# Exercise: densities of states near the Fermi level for a set of crystals that contain selenium

Consider the following 7 crystals that contain selenium. Their densities of states near the Fermi level were calculated using CP2K at the PBE+D3 level, and the results are given in the table. The crystal structures had been relaxed beforehand with PBE+D3(BJ). We should add that the mean atomic mass comes from the formula of each crystal rather than from the calculations.

| crystal | mean atomic mass (u) | DOS within 0.2 eV of the Fermi level (states/eV per atom) |
|---|---|---|
| AlAgSeO (R3m) | 57.5 | 0.30 |
| AlAuSeO (R3m) | 79.7 | 0.28 |
| AlCuSeO (R3m) | 46.4 | 0.25 |
| CuBiSe2 (Pmmn) | 107.6 | 0.22 |
| AuSe (C2/m) | 138.0 | 0.19 |
| GaSbTeSe2 (Cm) | 95.4 | 0.18 |
| GaTlTeSe (P-3m1) | 120.2 | 0.14 |

As a general tendency, where the density of states near the Fermi level is higher, the mean atomic mass is lower. Compare AlAgSeO with AlCuSeO: AlAgSeO has the higher density of states near the Fermi level, 0.30 states/eV per atom as against 0.25 states/eV per atom, and yet its mean atomic mass (57.5 u) is higher than that of AlCuSeO (46.4 u).